## Computed band gap, density and effective hole mass for a set of crystals of four elements

We calculated the band gap, density and effective hole mass of 14 crystals of four elements at the PBEsol level with the unnamed plane-wave code. The values are listed in the table below.

| crystal | structure | band gap (eV) | density (g/cm³) | hole mass (mₑ) |
|---|---|---|---|---|
| LaIn2BiO6 | R32 | 2.0 | 8.07 | 1.889 |
| RbLuAsI | R3m | 1.9 | 5.84 | 0.749 |
| Ga4Te2Se3S | Cm | 1.5 | 4.86 | 0.393 |
| TaNbAg2O6 | R-3 | 1.4 | 8.14 | 1.637 |
| Al2GaAsP2 | Cm | 1.3 | 3.41 | 0.260 |
| Y3Ga2InN6 | Cm | 1.3 | 6.68 | 0.626 |
| Ta2ZnCd3N6 | C2/m | 0.9 | 9.70 | 0.537 |
| Cs2CuBiCl6 | Fm-3m | 0.9 | 4.48 | 0.451 |
| Zn3HgSeS3 | P3m1 | 0.8 | 5.54 | 0.307 |
| Zn2Cd2Te3Se | C2 | 0.8 | 5.79 | 0.156 |
| Al3Ga4InAs8 | Pm | 0.6 | 4.77 | 0.119 |
| Al6SbAs4P | P3m1 | 0.5 | 3.63 | 0.283 |
| ZnCd4Te4Se | R3m | 0.4 | 5.80 | 0.137 |
| Zn2Hg3Pb3Se8 | Cmm2 | 0.3 | 6.79 | 0.591 |

LaIn2BiO6 shows the largest effective hole mass of all entries, 1.889 mₑ. At the other end of the range lies Al3Ga4InAs8, with 0.119 mₑ. The effective hole mass and the density are positively correlated in this set, in that a larger effective hole mass usually goes together with a higher density. Cs2CuBiCl6 and ZnCd4Te4Se provide a counterexample. The effective hole mass of Cs2CuBiCl6 is larger (0.451 mₑ against 0.137 mₑ), but the density of Cs2CuBiCl6 is lower (4.48 g/cm³ against 5.80 g/cm³). A comparison of RbLuAsI with Ta2ZnCd3N6 gives a further counter-example. Despite its larger effective hole mass (0.749 mₑ, against 0.537 mₑ for Ta2ZnCd3N6), RbLuAsI shows a density of 5.84 g/cm³, which is lower than the value of 9.70 g/cm³ obtained for Ta2ZnCd3N6.